### Crystals of two elements and their volume per atom and density

I ran PBE calculations in VASP 6.6.1 for 9 crystals of two elements. The table gives their volume per atom and density. Mean atomic mass needs no calculation here. The formula alone gives it.

| crystal | structure | volume per atom (Å³) | mean atomic mass (u) | density (g/cm³) |
|---|---|---|---|---|
| Zn3As | P4/mmm | 16.78 | 67.8 | 6.71 |
| SiC | P3m1 | 10.49 | 20.0 | 3.17 |
| TiSi | P4/nmm | 15.23 | 38.0 | 4.14 |
| Hf4H3 | Pm-3m | 19.13 | 102.4 | 8.89 |
| Si2Sb | Cccm | 30.83 | 59.3 | 3.19 |
| Al5P | F-43m | 17.21 | 27.6 | 2.67 |
| Ga2O3 | P1 | 10.44 | 37.5 | 5.96 |
| Ge3Cl2 | Pm-3m | 26.33 | 57.8 | 3.64 |
| SrO | CsCl type | 15.49 | 51.8 | 5.55 |

The highest density belongs to Hf4H3, with 8.89 g/cm³. The lowest belongs to Al5P, with 2.67 g/cm³. Crystals with a higher mean atomic mass mostly have a higher density as well. It is a tendency, not a strict rule.

Compare Si2Sb with Ga2O3. Si2Sb has the higher mean atomic mass of the two, 59.3 u against 37.5 u. Its density is still lower, 3.19 g/cm³ against 5.96 g/cm³. Si2Sb has the heavier atoms, yet it is the less dense of the two. Its atoms take up more room. The volume per atom is 30.83 Å³ for Si2Sb and 10.44 Å³ for Ga2O3. Density is mean atomic mass over volume per atom, so the larger volume decides it. Averaged over the 3 crystals that contain silicon, the density is 3.50 g/cm³. For the rest it is 5.57 g/cm³. Volumes from PBE tend to be a little larger than measured ones. The densities are therefore a little too low.